# Computed density of states near the Fermi level and defect formation energy for a set of point defects in crystals that contain niobium

Calculated values of density of states near the Fermi level and defect formation energy are reported here for 16 point defects in crystals that contain niobium. They were obtained with GPAW 26.7.0 at the r2SCAN level.

| crystal | crystal structure | defect | DOS within 0.4 eV of the Fermi level (states/eV per atom) | defect formation energy (eV) |
|---|---|---|---|---|
| TaNb2AlW4 | P4/mmm | Ta-on-W antisite, cell of 32 atoms | 0.79 | -0.237 |
| Nb3Ir | Pm-3n | Ir vacancy, cell of 31 atoms | 0.77 | 5.575 |
| NbW4 | I4/mmm | Nb vacancy, cell of 24 atoms | 0.56 | 5.036 |
| Nb2CN | Imm2 | N-on-C antisite, cell of 32 atoms | 0.46 | -2.153 |
| TiNbAl6 | C2/m | Al vacancy (next to 8 Al, 2 Nb and 2 Ti), cell of 23 atoms | 0.45 | 2.562 |
| NbAlRu2 | Heusler | Nb vacancy, cell of 31 atoms | 0.41 | 5.031 |
| NbVC2 | R-3m | O interstitial, cell of 29 atoms | 0.40 | 1.985 |
| TaNbVC3 | P3m1 | C interstitial, cell of 25 atoms | 0.39 | 3.612 |
| Ti2NbCN2 | Amm2 | N-on-C antisite (next to 2 Nb and 4 Ti), cell of 24 atoms | 0.39 | -1.366 |
| NbC | rock salt | Nb vacancy, cell of 31 atoms | 0.33 | 4.697 |
| TiTaNb2C4 | P2/m | Nb-on-Ti antisite, cell of 32 atoms | 0.33 | 0.846 |
| ZrNbC2 | R-3m | Nb-on-Zr antisite, cell of 28 atoms | 0.31 | 0.918 |
| Ta3Nb2C5 | C2/m | Ta vacancy (site 2 of 2), cell of 29 atoms | 0.26 | 3.700 |
| TaNb3O8 | Cmmm | Nb vacancy (site 2 of 2), cell of 23 atoms | 0.22 | 0.852 |
| TaNb3N4 | Pmm2 | Nb-on-Ta antisite, cell of 32 atoms | 0.18 | -0.177 |
| Ta5NbN6 | Pmm2 | Nb-on-Ta antisite (site 1 of 3), cell of 24 atoms | 0.06 | -0.062 |

The defect formation energy and the density of states near the Fermi level do not appear to be correlated in any obvious way for these crystals. The values of density of states near the Fermi level span the interval between 0.06 states/eV per atom, for the Nb-on-Ta antisite in Ta5NbN6, and 0.79 states/eV per atom, for the Ta-on-W antisite in TaNb2AlW4.